Calculated volume per atom and formation energy for crystals of space group Pm-3m

Below you will find 10 crystals of space group Pm-3m with their volume per atom and formation energy, all of them computed with r2SCAN in the unnamed code.

```json
[
  {"crystal": "CdPb3Se4", "volume per atom (Å³)": 27.94, "formation energy (eV/atom)": -0.63},
  {"crystal": "CaSn3Se4", "volume per atom (Å³)": 27.06, "formation energy (eV/atom)": -0.89},
  {"crystal": "La3ScO", "volume per atom (Å³)": 26.95, "formation energy (eV/atom)": -1.23},
  {"crystal": "CsRb3F4", "volume per atom (Å³)": 23.75, "formation energy (eV/atom)": -2.86},
  {"crystal": "Mg4TeSe3", "volume per atom (Å³)": 22.04, "formation energy (eV/atom)": -1.30},
  {"crystal": "Lu4O", "volume per atom (Å³)": 21.97, "formation energy (eV/atom)": -1.12},
  {"crystal": "Y3ZnN", "volume per atom (Å³)": 21.63, "formation energy (eV/atom)": -0.95},
  {"crystal": "Zr4As3N", "volume per atom (Å³)": 18.51, "formation energy (eV/atom)": -1.06},
  {"crystal": "Ti4Fe8Sn3C", "volume per atom (Å³)": 12.53, "formation energy (eV/atom)": 0.21},
  {"crystal": "Zr3VO8", "volume per atom (Å³)": 10.48, "formation energy (eV/atom)": -3.27}
]
```

Comparing the formation energy with the volume per atom, there is no clear relation between them for this set of crystals.